# Formation energy and volume per atom of crystals of space group P-4m2 that contain fluorine

The table lists formation energy and volume per atom for 11 crystals of space group P-4m2 that contain fluorine, calculated with PBEsol in GPAW 26.7.0.

| crystal | formation energy (eV/atom) | volume per atom (Å³) |
|---|---|---|
| HfMoN2F2 | -1.553 | 10.8 |
| Ti2HF | -1.135 | 11.0 |
| Y3SiGeF | -1.222 | 22.8 |
| Zr2HF | -1.248 | 14.0 |
| Y3Ge2F | -1.287 | 23.0 |
| Lu3Si2F | -1.029 | 21.0 |
| Y3Si2F | -1.156 | 22.7 |
| Cs3RbAg2Bi2F12 | -2.253 | 20.1 |
| HfTiN2F2 | -2.132 | 10.5 |
| Ni2NF | -0.422 | 10.0 |
| CsRb3Ag2Bi2F12 | -2.231 | 19.8 |

Of all entries, Y3Ge2F has the largest volume per atom and Ni2NF the smallest volume per atom, at 23.0 Å³ and 10.0 Å³. The volume per atom does not follow the formation energy in any clear way here. With formation energy values of -1.135 eV/atom and -1.156 eV/atom, Ti2HF and Y3Si2F are close, yet their volume per atom differs clearly: 11.0 Å³ against 22.7 Å³.